## The density, formation energy and mean nearest-neighbour distance of crystals of space group C2/m from calculation

The table lists the density, formation energy and mean nearest-neighbour distance of 6 crystals of space group C2/m. I calculated all values with PET-OMat-S in UPET 0.3.1.

```
crystal     density (g/cm³)  formation energy (eV/atom)  mean nearest-neighbour distance (Å)
ZrHfCo4Si4            7.623                       -0.78                               2.3650
Fe6Co                 8.141                       -0.01                               2.4552
NiCu5                 9.001                        0.00                               2.5271
Ti3Se4                5.496                       -1.18                               2.5663
Rh5Ru                12.178                        0.01                               2.6799
W2Mo3                13.654                       -0.01                               2.7430
```

The density and the formation energy tend to move together in this set: crystals with a higher density usually have a higher formation energy. Against this trend, W2Mo3 has a formation energy of -0.01 eV/atom, which is lower than the 0.00 eV/atom of NiCu5, although its density of 13.654 g/cm³ is higher than the 9.001 g/cm³ of NiCu5. The formation energy is highest for Rh5Ru (0.01 eV/atom) and lowest for Ti3Se4 (-1.18 eV/atom).